Surface energy, mean nearest-neighbour distance and work function computed for films that contain tin

Calculated values of surface energy, mean nearest-neighbour distance and work function for 10 films that contain tin follow. Method: r2SCAN, program: unnamed code.

```
crystal,crystal structure,film,surface energy (J/m²),mean nearest-neighbour distance (Å),work function (eV)
BeSnSb2(110),I-42d,6.4 Å,0.69,2.5063,4.9
Ni3Sn(100),Pmmn,10.5 Å,1.58,2.5259,4.8
Cu3AuSn4(10-10),P-3m1,10.8 Å,0.80,2.5871,4.5
Cu3Sn(001),Pmmn,14.3 Å,0.89,2.5923,4.6
Cu2Sn3(0001),P6_3/mmc,18.8 Å,0.61,2.6344,4.4
CuAuSn2(11-20),P312,3.7 Å,0.60,2.6354,4.5
Sn4S5(001),I4/m,8.3 Å,0.26,2.6588,4.7
NiIrSn4(101),P4/mmm,3.6 Å,0.81,2.6711,4.2
AuSn(10-10),NiAs type,7.5 Å,0.64,2.7859,4.3
AuSn4(010),Ccce,17.6 Å,0.46,2.8591,4.1
```

- The mean nearest-neighbour distance and the work function tend to move in opposite directions across the table.
- Counterexample: Sn4S5(001), mean nearest-neighbour distance 2.6588 Å, work function 4.7 eV, against Cu3AuSn4(10-10), mean nearest-neighbour distance 2.5871 Å, work function 4.5 eV. The mean nearest-neighbour distance is larger for Sn4S5(001), the work function larger.
- The mean nearest-neighbour distance is largest for AuSn4(010) at 2.8591 Å and smallest for BeSnSb2(110) at 2.5063 Å.